## Volume per atom, density, Fermi velocity and density of states near the Fermi level of crystals of space group Cmmm: calculated values

The following table holds the volume per atom, density, Fermi velocity and density of states near the Fermi level of 11 crystals of space group Cmmm. The values come from calculations in GPAW 26.7.0 with PBEsol.

\begin{tabular}{lrrrr}
\hline
crystal & volume per atom (Å³) & density (g/cm³) & mean Fermi velocity (×10⁵ m/s) & DOS within 0.2 eV of the Fermi level (states/eV per atom) \\
\hline
PtIr & 14.8 & 21.701 & 5.593 & 1.197 \\
ReW & 15.2 & 20.263 & 6.976 & 0.831 \\
PdPt3 & 14.9 & 19.280 & 3.269 & 1.828 \\
WSi & 14.3 & 12.336 & 8.099 & 0.580 \\
AgPd3 & 15.0 & 11.789 & 3.280 & 1.152 \\
MgW & 16.6 & 10.391 & 5.075 & 0.554 \\
Cu3Ag & 12.9 & 9.627 & 9.890 & 0.300 \\
GaAg & 16.9 & 8.741 & 11.504 & 0.265 \\
MnCu3 & 11.9 & 8.542 & 4.316 & 0.469 \\
Sn & 27.7 & 7.121 & 13.641 & 0.541 \\
TiVSi2 & 13.5 & 4.780 & 3.285 & 0.663 \\
\hline
\end{tabular}

Of all entries, Sn has the highest Fermi velocity (13.641 ×10⁵ m/s) and PdPt3 the lowest Fermi velocity (3.269 ×10⁵ m/s). As a tendency, the crystals with the higher densities of states near the Fermi level have the lower Fermi velocities. Compared with TiVSi2, PtIr has a higher density of states near the Fermi level (1.197 states/eV per atom against 0.663 states/eV per atom) but a Fermi velocity that is higher (5.593 ×10⁵ m/s against 3.285 ×10⁵ m/s). This pair runs against the tendency.